# Computed lattice parameter a, lattice thermal conductivity at 300 K, minimum optical phonon frequency and minimum direct gap of crystals with the antifluorite structure

The following table gives the lattice parameter a, lattice thermal conductivity at 300 K, minimum optical phonon frequency and minimum direct gap for 6 crystals with the antifluorite structure. These values come from PBEsol calculations carried out in GPAW.

```
crystal  a (Å)  lattice thermal conductivity at 300 K (W/(m K))  min. optical phonon at Γ (cm⁻¹)  minimum direct gap (eV)
Na2S     6.501                                                6                           189.68                     2.43
Na2Se    6.773                                                4                           158.95                     2.01
K2S      7.316                                                4                           128.52                     2.60
Na2Te    7.244                                                3                           137.46                     2.03
K2Se     7.590                                                3                           121.66                     2.30
K2Pt     7.462                                                2                            94.32                     1.48
```

The minimum optical phonon frequency is highest for Na2S (189.68 cm⁻¹) and lowest for K2Pt (94.32 cm⁻¹). A larger lattice parameter a is, in most cases, accompanied by a lower minimum optical phonon frequency. Compared with K2Pt, K2Se has a larger lattice parameter a (7.590 Å against 7.462 Å) but a higher minimum optical phonon frequency (121.66 cm⁻¹ against 94.32 cm⁻¹), contrary to the trend. Separating the 3 crystals that contain potassium from the rest gives a mean minimum optical phonon frequency of 114.83 cm⁻¹ for this group and 162.03 cm⁻¹ for the remainder.